**Crystals of space group Cm that contain phosphorus: volume per atom and density**

Below you find the volume per atom and density of 13 crystals of space group Cm that contain phosphorus. None of these values were measured. They were calculated with PBE in CP2K. The average atomic mass is given for reference. It follows from the formula of each crystal.

```
crystal,volume per atom (Å³),density (g/cm³),mean atomic mass (u)
TaNb3P4,16.06,7.5,72.9
Al3Sb2P,26.78,3.7,59.2
TaNbP2,15.98,8.7,84.0
Ga4AsP3,21.70,4.3,55.8
Ga5BP3N3,14.93,4.6,41.2
Al5BP3N3,14.19,2.7,23.4
Ga2In3Sb2P3,28.15,4.8,82.0
In6AsP5,27.14,4.7,76.6
Bi3SbPClO4,19.55,7.5,87.9
TaNb3As2P2,16.86,8.3,83.9
In5BP3N3,18.99,5.2,60.0
AlGaIn4As5P,27.17,4.9,80.1
Ga2In2SbP3,25.91,4.7,73.0
```

The density is highest for TaNbP2. Its value is 8.7 g/cm³. The density is lowest for Al5BP3N3. Its value is 2.7 g/cm³. The mean atomic mass and the density tend to move together. Where the mean atomic mass is higher, the density is usually higher too. A few crystals may not follow this. Here is one exception. The mean atomic mass of Ga2In3Sb2P3 is 82.0 u, and that of TaNb3P4 is 72.9 u. So Ga2In3Sb2P3 has the higher mean atomic mass. But the density of Ga2In3Sb2P3 is lower: 4.8 g/cm³, compared with 7.5 g/cm³ for TaNb3P4. Compare Ga2In3Sb2P3 with TaNb3P4. The crystal Ga2In3Sb2P3 has heavier atoms. Yet Ga2In3Sb2P3 is less dense. This is because its atoms take up more room, at 28.15 Å³ compared with 16.06 Å³. Since density is mean atomic mass divided by volume per atom, this fully explains the result. Compare TaNb3P4 and Ga2In2SbP3. Their mean atomic mass is almost the same, 72.9 u and 73.0 u. Their density is clearly different, 7.5 g/cm³ and 4.7 g/cm³.